# Calculated outward shift of the neighbours, maximum atomic spin moment, maximum shift of a host atom and defect formation energy for aluminium vacancies

Let us work through a set of 18 aluminium vacancies. Their outward shift of the neighbours, maximum atomic spin moment, maximum shift of a host atom and defect formation energy were calculated with the unnamed code at the PBEsol level and are listed below.

```
crystal	crystal structure	defect	mean outward shift of neighbours (Å)	max. spin moment of an atom (μB)	max. shift of a host atom (Å)	defect formation energy (eV)
MgAl2H8	–	Al vacancy, sheet, cell of 43 atoms	-0.51	0.721	0.857	6.19
AlCoAg	I4mm	Al vacancy, cell of 26 atoms	-0.35	1.111	0.372	2.45
Al6CoNiRu4	Cmmm	Al vacancy (8-fold site), cell of 35 atoms	-0.07	0.794	0.133	4.28
AlPO4	I-4	Al vacancy, −1% biaxial strain in the (001) plane, cell of 29 atoms	-0.06	0.415	0.407	13.62
AlCo	C2/m	Al vacancy, cell of 35 atoms	-0.03	0.764	0.074	2.96
NbAlCo2	Heusler	Al vacancy, cell of 31 atoms	0.00	0.939	0.049	3.61
Al3GaO6	Cm	Al vacancy (site 2 of 3), cell of 29 atoms	0.08	0.636	0.145	12.40
Al2H2SO3	–	Al vacancy (4-fold site), sheet, cell of 31 atoms	0.13	0.072	0.522	6.45
TaNbAl2O8	Cm	Al vacancy (site 1 of 2), cell of 35 atoms	0.14	0.449	0.268	13.13
ScAlO3	R3c	Al vacancy, cell of 39 atoms	0.17	0.350	0.285	12.35
TiAl3O6	R3	Al vacancy (site 1 of 3), cell of 39 atoms	0.17	0.199	0.324	0.72
AlGaCu2O4	C2/m	Al vacancy, +2.4% biaxial strain in the (10-10) plane, cell of 31 atoms	0.18	0.270	0.185	9.51
ZnAl3GaCdO8	R3m	Al vacancy, cell of 27 atoms	0.18	0.471	0.245	11.58
ScAl3O6	R3	Al vacancy (site 1 of 3), cell of 39 atoms	0.19	0.363	0.390	11.97
ScAlGa2O6	R3	Al vacancy, cell of 39 atoms	0.23	0.395	0.351	12.09
ScAlBi2O6	R3	Al vacancy, cell of 39 atoms	0.24	0.046	0.463	10.58
Sc2AlInO6	R3	Al vacancy, cell of 39 atoms	0.25	0.320	0.299	12.50
ScZnAlO4	R3m	Al vacancy, cell of 27 atoms	0.26	0.311	0.850	11.41
```

- Reading down the maximum atomic spin moment column, the Al vacancy in AlCoAg has the largest value at 1.111 μB, and the Al vacancy in ScAlBi2O6 has the smallest at 0.046 μB.
- Here the two properties run against each other: where the maximum atomic spin moment is larger, the outward shift of the neighbours is usually smaller.
- An exception appears with the Al vacancy in ScAlGa2O6 and the Al vacancy in Al2H2SO3. Although the Al vacancy in ScAlGa2O6 has the larger maximum atomic spin moment (0.395 μB against 0.072 μB), its outward shift of the neighbours of 0.23 Å is larger than the 0.13 Å of the Al vacancy in Al2H2SO3.
- If we pick out the 4 crystals that contain cobalt, their mean maximum atomic spin moment is 0.902 μB, compared with 0.358 μB for the remaining ones.

The defect energies are for neutral defects, with atoms exchanged with the pure elements.